## Summary of mean nearest-neighbour distance, density and net spin moment per atom for crystals of three elements

The table below lists the mean nearest-neighbour distance, density and net spin moment per atom of 10 crystals of three elements, calculated at the PBEsol level with VASP. The mean atomic mass column comes from the formula alone and involves no calculation.

| crystal | structure | mean nearest-neighbour distance (Å) | mean atomic mass (u) | density (g/cm³) | net moment per atom (μB) |
|---|---|---|---|---|---|
| VWO5 | Amm2 | 1.8686 | 45.0 | 6.002 | 0.106 |
| Mn2SO | P-4m2 | 2.0468 | 39.5 | 4.482 | 0.000 |
| HfVO4 | Cm | 1.8716 | 48.9 | 6.273 | 0.167 |
| CoNiCu2 | I-4m2 | 2.4799 | 61.2 | 9.366 | 0.516 |
| GdCoNi4 | Cmmm | 2.4504 | 75.2 | 9.491 | 1.603 |
| KVSe2 | R3m | 2.7208 | 62.0 | 4.489 | 0.500 |
| GdPtSb | half-Heusler | 2.8443 | 158.0 | 11.111 | 2.333 |
| GaFe3O | Pm-3m | 2.0422 | 50.7 | 7.837 | 1.054 |
| CrCoSb4 | P2/m | 2.5469 | 99.7 | 8.126 | 0.311 |
| TbMgPb | half-Heusler | 3.0052 | 130.1 | 7.758 | 1.930 |

A higher density tends to go with a larger net spin moment per atom, although not in every case. Compare CoNiCu2 with TbMgPb: density 9.366 g/cm³ against 7.758 g/cm³, net spin moment per atom 0.516 μB against 1.930 μB. Here the higher density comes with a smaller net spin moment per atom, contrary to the tendency. Of the crystals listed, GdPtSb has the highest density (11.111 g/cm³) and Mn2SO the lowest (4.482 g/cm³). For the 3 entries that contain vanadium, the mean density is 5.588 g/cm³. The remaining entries have a mean of 8.310 g/cm³. A similar density does not guarantee a similar net spin moment per atom. CoNiCu2 (9.366 g/cm³) and GdCoNi4 (9.491 g/cm³) have net spin moments per atom of 0.516 μB and 1.603 μB respectively.